# Volume per atom and effective hole mass of crystals that contain sodium

Below are 12 crystals that contain sodium. For each one, the table shows the volume per atom and effective hole mass that come out of our PBEsol calculations in VASP.

```
crystal              volume per atom (Å³)  hole mass (mₑ)
KNa4AgSb2 (R-3m)                    29.22             0.4
NaIBr2O2 (Cmcm)                     25.76             1.9
Na2InH4IO4 (P4/nmm)                 14.30             1.2
Na3Sb (Fm-3m)                       25.80             0.1
Na3AsS4 (P-42_1c)                   21.42             0.9
Cs2NaBiF6 (Fm-3m)                   19.11             5.4
NaLi3Ga4S8 (P-4)                    20.65             0.6
NaGaS2 (I-42d)                      22.43             0.6
Na2LuAgI6 (Fm-3m)                   39.74             0.4
Na2S3 (Cmc2_1)                      20.56             1.4
NaLiS2 (P-6m2)                      18.97             1.4
CsNa2CuTe2 (P4mm)                   35.65             0.4
```

The table shows a clear tendency. Crystals whose effective hole mass is larger mostly have a volume per atom that is smaller. One exception shows up with NaIBr2O2 and Na2InH4IO4: NaIBr2O2 has the larger effective hole mass (1.9 mₑ against 1.2 mₑ), and still its volume per atom is larger, 25.76 Å³ against 14.30 Å³. The volume per atom runs from 14.30 Å³ for Na2InH4IO4 up to 39.74 Å³ for Na2LuAgI6.